### Transverse speed of sound and formation energy for a set of crystals of space group Pm

We report calculated transverse speed of sound and formation energy for 9 crystals of space group Pm. Calculations used MACE-MPA-0 in MACE 0.3.16.

| crystal | transverse speed of sound (km/s) | formation energy (eV/atom) |
|---|---|---|
| Al2Ga2SbN3 | 2.7 | −0.5631 |
| CoNi2AgGe4 | 2.2 | −0.1054 |
| Ti3PdSi2Ge2 | 2.4 | −0.4076 |
| AlGaIn4Sb6 | 1.9 | −0.1275 |
| Ga10SbAsP8 | 3.0 | −0.3729 |
| InBAsP | 2.1 | 0.0856 |
| CuAg2Sn | 1.4 | 0.0424 |
| Zr3Si4SnS2O14 | 3.4 | −2.6384 |
| PtIr3Si2Ge2 | 2.5 | −0.5255 |

The highest formation energy is found for InBAsP, the lowest formation energy for Zr3Si4SnS2O14. A higher formation energy is mostly accompanied by a lower transverse speed of sound. Compared with PtIr3Si2Ge2, Ga10SbAsP8 has a higher formation energy (−0.3729 eV/atom against −0.5255 eV/atom), while its transverse speed of sound is higher (3.0 km/s against 2.5 km/s).